### Calculated band gaps: crystals that contain sulfur

Calculated band gaps of 13 crystals that contain sulfur are given below. Method: HSE06. Program: VASP. All crystal structures come from a prior relaxation with r2SCAN. Mean atomic mass is fixed by the formula and is not a calculated quantity.

| crystal | structure | band gap (eV) | mean atomic mass (u) |
|---|---|---|---|
| HgPbS2 | R-3m | 0.7 | 118.0 |
| CdAg2SnSe2S2 | P1 | 0.6 | 83.6 |
| Cd4TeSe2S | P3m1 | 0.9 | 95.9 |
| Zn2AlCuS4 | I-42m | 3.1 | 43.7 |
| GaInCu2S4 | I-42m | 1.5 | 55.0 |
| Na2H6SeSO10 | P1 | 6.1 | 16.2 |
| Rb2PbSeSO6 | R-3m | 4.5 | 53.2 |
| Cd3TeS2 | P3m1 | 0.8 | 88.2 |
| Ca2SeS | P4/mmm | 3.2 | 47.8 |
| AgHgAsS3 | Cc | 2.1 | 79.9 |
| CuSbS2 | Pnma | 1.6 | 62.4 |
| Rb2Pt3S4 | Fmmm | 2.4 | 98.3 |
| Hg3TeS2 | I-4m2 | 0.0 | 132.2 |

The table shows a tendency toward a smaller band gap in crystals with a higher mean atomic mass. Compare Rb2Pt3S4 and CdAg2SnSe2S2: mean atomic mass 98.3 u against 83.6 u, band gap 2.4 eV against 0.6 eV. Here the higher mean atomic mass comes with a band gap that is larger. A further exception is Rb2PbSeSO6. Its mean atomic mass of 53.2 u is higher than that of Zn2AlCuS4 (43.7 u), but its band gap of 4.5 eV is larger than the 3.1 eV of Zn2AlCuS4. The largest band gap belongs to Na2H6SeSO10, at 6.1 eV. The smallest belongs to Hg3TeS2, at 0.0 eV.